Here is what I got for 14 crystals that contain indium. The table lists their formation energy and mean nearest-neighbour distance, all calculated with SevenNet-0 in SevenNet 0.13.0.

| crystal | formation energy (eV/atom) | mean nearest-neighbour distance (Å) |
|---|---|---|
| GaInO2 (P3m1) | -1.401 | 1.9768 |
| AlIn3O6 (R3) | -1.907 | 2.0207 |
| GaInN2 (Pm) | -0.167 | 2.0259 |
| TiIn3O6 (R3) | -1.919 | 2.0816 |
| ScInO3 (P3m1) | -2.468 | 2.1378 |
| YIn3O6 (R3) | -2.078 | 2.1702 |
| YAlInN3 (P3m1) | -0.754 | 2.2603 |
| YScInN3 (I4mm) | -1.123 | 2.2959 |
| Nb2InC (P6_3/mmc) | -0.457 | 2.4148 |
| LiInPCl (P-6m2) | -0.508 | 2.4421 |
| In6SbAsP4 (Cm) | -0.176 | 2.6024 |
| Al2In3Sb5 (Imm2) | -0.137 | 2.7624 |
| In8NiAg3 (P422) | -0.054 | 2.8295 |
| InSb (Pmna) | 0.066 | 3.0697 |

The formation energy ranges from -2.468 eV/atom for ScInO3 up to 0.066 eV/atom for InSb. In general, the formation energy and the mean nearest-neighbour distance go up together here. Where the formation energy is higher, the mean nearest-neighbour distance tends to be larger too. I'd point to GaInN2 and YScInN3 as one exception. The formation energy is -0.167 eV/atom for GaInN2 and -1.123 eV/atom for YScInN3, while the mean nearest-neighbour distance is 2.0259 Å for GaInN2 and 2.2959 Å for YScInN3, so the mean nearest-neighbour distance of GaInN2 is smaller despite its higher formation energy. Averaged over the 5 crystals that contain oxygen, the formation energy is -1.955 eV/atom. For the rest it is -0.368 eV/atom.

I should add that a calculation like this does not show whether all of these crystals can be made, and some exist only on paper.